For 8 crystals that contain scandium, we calculated the mean nearest-neighbour distance, effective electron mass and band gap with r2SCAN, using VASP. The results are collected in the table below.

```
crystal,mean nearest-neighbour distance (Å),electron mass (mₑ),band gap (eV)
YScIn2N4 (C2/m),2.3065,0.222,2.34
YSc2AlO6 (R-3),1.9952,1.820,4.89
MgSc2HfO6 (P-3m1),2.0298,0.965,3.52
YSc2GaN4 (Cmmm),2.2307,0.285,0.90
YScO3 (R32),2.1560,2.420,4.94
ScAlTl2F8 (I4/mmm),2.0410,0.590,4.81
Sc5InN6 (Cmmm),2.2409,0.306,0.76
Sc2Al2InN5 (C2/m),2.1153,0.495,1.88
```

- In most cases, the crystal with the larger mean nearest-neighbour distance has the smaller effective electron mass.
- An example that does not fit is YScO3, whose mean nearest-neighbour distance (2.1560 Å) is larger than that of MgSc2HfO6 (2.0298 Å), although its effective electron mass (2.420 mₑ) is larger than that of MgSc2HfO6 (0.965 mₑ).
- YScIn2N4 has the largest mean nearest-neighbour distance in the table, 2.3065 Å, and YSc2AlO6 the smallest, 1.9952 Å.